Notes on crystals of space group I-42m: effective hole mass and minimum direct gap

We consider 8 crystals of space group I-42m. Their effective hole mass and minimum direct gap were computed in VASP 6.6.1 at the r2SCAN level and are listed below.

| crystal | hole mass (mₑ) | minimum direct gap (eV) |
|---|---|---|
| YTi2AgO6 | 1.853 | 1.79 |
| Hf3TiO8 | 1.631 | 3.98 |
| ZrHf2SnO8 | 1.567 | 4.51 |
| NaLaZr2O6 | 1.252 | 4.27 |
| LuScAl2O6 | 1.176 | 3.46 |
| ZrHf2SnS8 | 0.656 | 1.60 |
| ZrHf2SnSe8 | 0.492 | 1.07 |
| GaInCu2S4 | 0.362 | 0.61 |

At the top of the range lies ZrHf2SnO8, with a minimum direct gap of 4.51 eV. At the bottom lies GaInCu2S4, with 0.61 eV. Crystals with a larger effective hole mass tend to have a larger minimum direct gap as well. The rule is not strict. YTi2AgO6 is an exception. Its effective hole mass is larger than that of NaLaZr2O6 (1.853 mₑ against 1.252 mₑ). Yet its minimum direct gap, 1.79 eV, is smaller than that of NaLaZr2O6, 4.27 eV. The series ZrHf2SnO8 4.51 eV, ZrHf2SnS8 1.60 eV, ZrHf2SnSe8 1.07 eV follows one group downwards. At each step the minimum direct gap becomes smaller. We may divide the table into two groups. The 5 crystals that contain oxygen have a mean minimum direct gap of 3.60 eV. The others have one of 1.09 eV.